Using r2SCAN in the unnamed code, we computed the work function, density of states near the Fermi level and mean nearest-neighbour distance of 10 films that contain tantalum. The table summarizes these results.

| crystal | crystal structure | film | work function (eV) | DOS within 0.2 eV of the Fermi level (states/eV per atom) | mean nearest-neighbour distance (Å) |
|---|---|---|---|---|---|
| Ta3CN2(010) | Cm | 4.4 Å | 4.28 | 0.80 | 2.089 |
| TaGe2(0001) | – | 9 Å, Ge at the surface | 4.42 | 0.55 | 2.573 |
| Ta5RuW4(110) | P4/mmm | 9.0 Å | 4.79 | 0.77 | 2.704 |
| Y4TaN5(110) | I4 | 10.5 Å | 2.58 | 0.39 | 2.210 |
| Ta5Nb10C6N9(10-10) | – | 7 Å, C at the surface | 4.22 | 0.53 | 2.147 |
| ZrTaIr2Si2(100) | Pmn2_1 | 5.8 Å | 4.59 | 0.75 | 2.470 |
| TaNbC2(11-20) | R-3m | 7.9 Å | 3.82 | 0.42 | 2.142 |
| Ta2WCN2(010) | Amm2 | 8.8 Å | 4.30 | 0.45 | 2.148 |
| ZrTaC2(010) | C2/m | 8.0 Å | 3.52 | 0.33 | 2.177 |
| Ta10Si3Pb2(101) | – | 10 Å, Pb at the surface | 4.02 | 0.64 | 2.603 |

In most cases, the crystals with a larger work function also have a higher density of states near the Fermi level. Ta2WCN2(010) and Ta10Si3Pb2(101) form an exception. Ta2WCN2(010) leads in work function, with 4.30 eV against 4.02 eV. Its density of states near the Fermi level is lower nonetheless, with 0.45 states/eV per atom against 0.64 states/eV per atom. The work function barely separates Ta3CN2(010) (4.28 eV) from Ta5Nb10C6N9(10-10) (4.22 eV). The density of states near the Fermi level does, with 0.80 states/eV per atom against 0.53 states/eV per atom. At 4.79 eV, Ta5RuW4(110) shows the largest work function of the set. Y4TaN5(110) shows the smallest, with 2.58 eV.